# Calculated Drude plasma energy, volume per atom and density for crystals that contain rubidium

The table lists Drude plasma energy, volume per atom and density for 6 crystals that contain rubidium, calculated with PBEsol in VASP 6.6.1.

```
crystal  structure  Drude plasma energy (eV)  volume per atom (Å³)  density (g/cm³)
RbO2        I4/mmm                       2.1                 18.82              3.5
RbSe2       I4/mmm                       2.9                 32.71              4.1
RbNa     CsCl type                       3.4                 58.51              1.5
RbW      CsCl type                       4.5                 23.88              9.4
RbW3         Fm-3m                       5.4                 17.90             14.8
RbBi        P4/mmm                       5.9                 35.25              6.9
```

- In most cases a higher density comes with a higher Drude plasma energy.
- Not every pair follows this. For RbO2 the density is 3.5 g/cm³, for RbNa it is 1.5 g/cm³, yet the Drude plasma energy of RbO2, at 2.1 eV, is lower than the 3.4 eV of RbNa.
- The Drude plasma energy ranges from 2.1 eV for RbO2 to 5.9 eV for RbBi.